I calculated the formation energy and lattice parameter a of 15 crystals of space group Pmn2_1 with PBE, running CP2K, and set out the values in the table below.

```
crystal     formation energy (eV/atom)  a (Å)
TiIrGe2                        -0.3919  3.787
TiNiSi2                        -0.5359  3.805
NiPtGe2                        -0.3480  3.677
AlGaO3                         -2.2718  3.096
GaAlN2                         -0.9614  3.176
ZrGeO4                         -2.3845  3.132
NiPdGe2                        -0.3164  3.591
ZrNiSi2                        -0.6382  3.873
TaNiSi2                        -0.3139  4.085
NiMoSi2                        -0.2742  4.176
TaNbO4                         -2.5816  2.930
HfNiSi2                        -0.5817  3.863
Lu2Ru2SiGe                     -0.7456  4.299
TiPdGe2                        -0.3692  4.106
TaNbAsP                        -0.8007  3.428
```

Looking down the table, I see that the crystals with a higher formation energy mostly show a larger lattice parameter a too. A counterexample: NiPdGe2 (formation energy -0.3164 eV/atom, lattice parameter a 3.591 Å) and Lu2Ru2SiGe (formation energy -0.7456 eV/atom, lattice parameter a 4.299 Å). The formation energy of NiPdGe2 is higher, yet its lattice parameter a is smaller. A further exception concerns NiPtGe2 and ZrNiSi2: NiPtGe2 has the higher formation energy (-0.3480 eV/atom against -0.6382 eV/atom), yet its lattice parameter a of 3.677 Å is smaller than the 3.873 Å of ZrNiSi2. I have separated the 3 crystals that contain oxygen from the rest. Their mean formation energy is -2.4126 eV/atom, against -0.5231 eV/atom for the others.